With LDA in CP2K 2026.2, the minimum direct gaps were calculated for 14 crystals of three elements, and the table collects the results. The calculations start from structures relaxed earlier with rev-vdW-DF2. Only the mean atomic mass is taken directly from the formula.

\begin{tabular}{lrr}
\hline
crystal & minimum direct gap (eV) & mean atomic mass (u) \\
\hline
AlBN2 (Pmmn) & 3.70 & 16.5 \\
InB7N8 (Cmm2) & 2.70 & 18.9 \\
MgZnO2 (R-3m) & 1.27 & 30.4 \\
MgGeO2 (C2/m) & 2.46 & 32.2 \\
TiGeO3 (R-3) & 1.50 & 33.7 \\
MnPS3 (C2/m) & 1.16 & 36.4 \\
BSbN2 (P-3m1) & 2.27 & 40.1 \\
Sc2Ge2S5 (P-3m1) & 0.85 & 43.9 \\
MnPSe3 (R-3) & 0.96 & 64.6 \\
PbSeO3 (P2\_1/m) & 2.67 & 66.8 \\
MnBiS3 (C2/m) & 0.66 & 72.0 \\
ZnPbO2 (P4mm) & 1.72 & 76.1 \\
Sc4Te5Se (Cm) & 0.34 & 89.7 \\
Mo2Te3S (Cm) & 0.93 & 101.1 \\
\hline
\end{tabular}

- The minimum direct gap ranges from 0.34 eV for Sc4Te5Se to 3.70 eV for AlBN2.
- A higher mean atomic mass mostly goes with a smaller minimum direct gap.
- An exception is PbSeO3: its mean atomic mass is higher than that of MgZnO2 (66.8 u against 30.4 u), yet its minimum direct gap is larger (2.67 eV against 1.27 eV).
- The mean minimum direct gap is 2.89 eV for the 3 crystals that contain boron and 1.32 eV for all others.